**Crystals of space group Cm: calculated bulk modulus, minimum optical phonon frequency and Poisson's ratio**

Using PET-MAD-S 1.6+D3(BJ) in UPET, we calculated the bulk modulus, minimum optical phonon frequency and Poisson's ratio of 17 crystals of space group Cm, which the table below summarizes.

| crystal | bulk modulus (GPa) | min. optical phonon at Γ (cm⁻¹) | Poisson's ratio |
|---|---|---|---|
| ScB7N8 | 150 | 98 | 0.271 |
| AlGa2In3P6 | 73 | 61 | 0.280 |
| AlIn2AsP2 | 68 | 65 | 0.289 |
| Al4SbAs2P | 67 | 64 | 0.263 |
| AlGaSe3 | 59 | 58 | 0.302 |
| W3Se2S4 | 59 | 130 | 0.241 |
| W2MoSe2S4 | 54 | 103 | 0.228 |
| AlGaIn2Sb4 | 47 | 37 | 0.285 |
| AlGaIn3Sb5 | 46 | 41 | 0.286 |
| TiPtSe2S2 | 41 | 70 | 0.257 |
| GeSnBi4Se8 | 34 | 34 | 0.268 |
| Hf4PtSe2S8 | 34 | 40 | 0.236 |
| Sb4Te4SeS | 33 | 35 | 0.262 |
| GaInSeS | 32 | 47 | 0.272 |
| GeSnSb4Te8 | 32 | 34 | 0.269 |
| BiSb3Te4Se2 | 28 | 41 | 0.245 |
| In4TeSeS2 | 26 | 37 | 0.273 |

Crystals with a higher bulk modulus tend to have a higher minimum optical phonon frequency as well. Compared with W2MoSe2S4, AlGa2In3P6 has a higher bulk modulus (73 GPa against 54 GPa) but a lower minimum optical phonon frequency (61 cm⁻¹ against 103 cm⁻¹), contrary to the trend. The mean minimum optical phonon frequency is 37 cm⁻¹ among the 4 crystals that contain tellurium and 65 cm⁻¹ among the rest. Such calculations leave open whether each crystal can be prepared. Some of them exist only on paper.